The table lists the mean nearest-neighbour distance and formation energy of 10 crystals that contain tin, as calculated at the LDA level with CP2K.

| crystal | structure | mean nearest-neighbour distance (Å) | formation energy (eV/atom) |
|---|---|---|---|
| SnC7 | P-43m | 1.687 | 1.2682 |
| Si3GeSnC3 | Pmm2 | 1.959 | 0.2744 |
| Ge7Sn | Pmn2_1 | 2.443 | 0.0533 |
| SnTe2 | CdI2 type | 3.013 | -0.1275 |
| Sn4Se3S5 | Cm | 2.587 | -0.4175 |
| Sn3SeS2 | I4/mmm | 2.843 | -0.4390 |
| SnS2 | CdI2 type | 2.557 | -0.4993 |
| TiSn4S10 | C2/m | 2.504 | -0.6654 |
| SnPbO3 | P4mm | 2.099 | -1.5291 |
| LaSn2O6 | I-42m | 2.064 | -2.0077 |

No clear relation between the mean nearest-neighbour distance and the formation energy is apparent in this table. Of all entries, SnC7 has the highest formation energy and LaSn2O6 the lowest, with 1.2682 eV/atom and -2.0077 eV/atom respectively.